A table of crystals that contain yttrium with their volume per atom, elastic constant C12 and elastic constant C11

For 15 crystals that contain yttrium, the volume per atom, elastic constant C12 and elastic constant C11 given below were calculated with MACE-MPA-0 using MACE.

| crystal | volume per atom (Å³) | C12 (GPa) | C11 (GPa) |
|---|---|---|---|
| Y2Mg3Bi4 (P-43m) | 37.844 | 32 | 60 |
| CaY2Se4 (spinel) | 31.394 | 42 | 46 |
| YSc2Al2Sb5 (R3m) | 25.709 | 30 | 86 |
| YAlP2 (P3m1) | 25.388 | 48 | 81 |
| YPdSn (half-Heusler) | 25.022 | 47 | 103 |
| LiYTeO (P3m1) | 21.205 | 67 | 86 |
| YGa5 (P6/mmm) | 20.147 | 57 | 65 |
| EuYAl6Ru4 (P6/mmm) | 17.545 | 77 | 163 |
| LaYSc2O6 (Fm-3m) | 13.243 | 75 | 341 |
| YTi2TaO8 (I-4m2) | 12.737 | 97 | 312 |
| Y2CoO4 (I4/mmm) | 12.297 | 80 | 248 |
| Lu2YSc3O9 (P3m1) | 12.175 | 147 | 259 |
| YSc2AlN4 (P4/mmm) | 11.914 | 60 | 333 |
| Y2Ga3N5 (R-3m) | 11.690 | 127 | 249 |
| YSc2AlN4 (R3m) | 11.507 | 116 | 365 |

The highest elastic constant C12 belongs to Lu2YSc3O9, at 147 GPa. The lowest belongs to YSc2Al2Sb5, at 30 GPa. The elastic constant C12 and the volume per atom tend to move in opposite directions: a higher elastic constant C12 usually means a smaller volume per atom.

EuYAl6Ru4 and YSc2AlN4 (P4/mmm) go against this tendency: EuYAl6Ru4 has the higher elastic constant C12 (77 GPa against 60 GPa), yet its volume per atom, 17.545 Å³, is larger than that of YSc2AlN4 (P4/mmm), 11.914 Å³. Lu2YSc3O9 and YSc2AlN4 (R3m) form a further exception: Lu2YSc3O9 has the higher elastic constant C12 (147 GPa against 116 GPa), yet its volume per atom of 12.175 Å³ is larger than the 11.507 Å³ of YSc2AlN4 (R3m). Of the crystals listed, 3 contain nitrogen. Their mean elastic constant C12 is 101 GPa, compared with 67 GPa for the others.